**Films with (100) faces that contain oxygen compared by ionisation energy, minimum direct gap and electron affinity**

The values of ionisation energy, minimum direct gap and electron affinity in this table are calculated, not measured. They come from PBE0@PBE runs in GPAW 26.7.0 for 13 films with (100) faces that contain oxygen. Before these calculations, each structure had been relaxed with r2SCAN.

```
crystal	crystal structure	film	ionisation energy (eV)	minimum direct gap (eV)	electron affinity (eV)
SiGeO4(100)	P2_1	4.3 Å	10.1	7.13	3.089
GeO2(100)	rutile	11.1 Å	10.1	4.67	5.450
MgSb2O6(100)	P4_2/mnm	7.1 Å	9.9	4.27	5.638
SnSiO4(100)	P-42_1m	6.8 Å	9.4	4.71	4.689
CaSO4(100)	Cmcm	10.5 Å	9.1	8.36	0.887
SiO2(100)	P4_12_12	10.1 Å	8.5	5.14	3.356
Cd2Sn3O8(100)	C2/m	10.6 Å	8.0	4.03	3.964
InHO2(100)	Pmn2_1	8.3 Å	7.9	3.85	4.039
Sr2HfSnO6(100)	I4/m	8.5 Å	7.7	4.98	2.713
BaZrO3(100)	I4/mcm	9.0 Å	7.4	6.12	1.417
LaLuO3(100)	P2_1/m	11.9 Å	7.0	5.77	1.322
K2Zn6O7(100)	P4_2/mnm	10.8 Å	6.8	3.51	3.328
K2HBrO(100)	P2_1/m	12.6 Å	6.2	5.67	0.559
```

The minimum direct gap ranges from 3.51 eV for K2Zn6O7(100) to 8.36 eV for CaSO4(100). Sorting by electron affinity roughly sorts by minimum direct gap in the opposite direction. The match is not exact. Compare GeO2(100) with K2Zn6O7(100). The electron affinity of GeO2(100) is larger, at 5.450 eV versus 3.328 eV. Its minimum direct gap, at 4.67 eV versus 3.51 eV, is larger all the same.